Density of states near the Fermi level, degree of spin polarisation near the Fermi level and net spin moment per atom of crystals of four elements

The table lists the density of states near the Fermi level, degree of spin polarisation near the Fermi level and net spin moment per atom of 13 crystals of four elements, calculated with RPBE in VASP. Before these runs, PBE relaxes each crystal structure. Unlike the other columns, the mean atomic mass follows from the formula rather than from the calculations.

| crystal | DOS within 0.2 eV of the Fermi level (states/eV per atom) | degree of spin polarisation (%) | mean atomic mass (u) | net moment per atom (μB) |
|---|---|---|---|---|
| Ba2TiTaO6 (P4/mmm) | 0.247 | 14.12 | 59.95 | 0.0 |
| MnFeNi4Pd2 (P-4m2) | 0.694 | 47.80 | 69.80 | 1.2 |
| SrCaRu2O6 (I-42m) | 0.440 | 51.35 | 42.58 | 0.4 |
| Cr3Ga2Fe3C2 (P-4m2) | 0.769 | 32.15 | 48.70 | 0.7 |
| Ba2VSbO6 (P4/mmm) | 0.274 | 81.62 | 54.34 | 0.1 |
| MnFeNi4Pt2 (C2/m) | 0.712 | 43.68 | 91.96 | 1.2 |
| MnFeCo3Pd3 (P4mm) | 0.939 | 64.16 | 75.86 | 1.6 |
| Ga2Fe3Mo3C2 (P-4m2) | 0.815 | 27.38 | 61.89 | 0.5 |
| MnCrTl2Cl6 (P4/mmm) | 0.092 | 99.12 | 72.84 | 0.9 |
| Mn2Fe2Ni5Pt (P4mm) | 0.981 | 47.53 | 71.01 | 1.6 |
| NaLaRu2O6 (I-42m) | 0.519 | 36.81 | 46.00 | 0.4 |
| Nb3Ga2Fe3C2 (P-4m2) | 0.698 | 48.30 | 60.97 | 0.6 |
| V3Ga2Fe3C2 (P-4m2) | 0.862 | 29.60 | 48.38 | 0.5 |

The mean net spin moment per atom is 1.3 μB over the 5 crystals that contain manganese and 0.4 μB over the others. Crystals with a higher mean atomic mass mostly have a larger net spin moment per atom as well. Ba2TiTaO6 and V3Ga2Fe3C2 go the other way. Ba2TiTaO6 has the higher mean atomic mass, 59.95 u against 48.38 u, and still its net spin moment per atom is smaller, 0.0 μB against 0.5 μB.

Calculations of this kind do not show whether all of these crystals can be made, and some of them exist only on paper.